Lattice parameter a, band gap and density for crystals of space group P4/nmm that contain bismuth

For 6 crystals of space group P4/nmm that contain bismuth, the lattice parameter a, band gap and density below were calculated with LDA using SIESTA 5.4.2. Compared with measurement, LDA usually gives slightly smaller volumes and hence slightly higher densities.

| crystal | a (Å) | band gap (eV) | density (g/cm³) |
|---|---|---|---|
| InBi | 4.8698 | 0.000 | 9.26 |
| BiClO | 3.8846 | 2.518 | 8.15 |
| Bi2S2O | 3.9436 | 0.836 | 7.75 |
| In2BiF | 4.0187 | 0.000 | 7.72 |
| Li4Ag2BiSb | 4.3106 | 0.000 | 7.07 |
| KMgBi | 4.7942 | 0.478 | 4.79 |

The density is highest for InBi and lowest for KMgBi, at 9.26 g/cm³ and 4.79 g/cm³. In this table, the band gap does not follow the density in any clear way.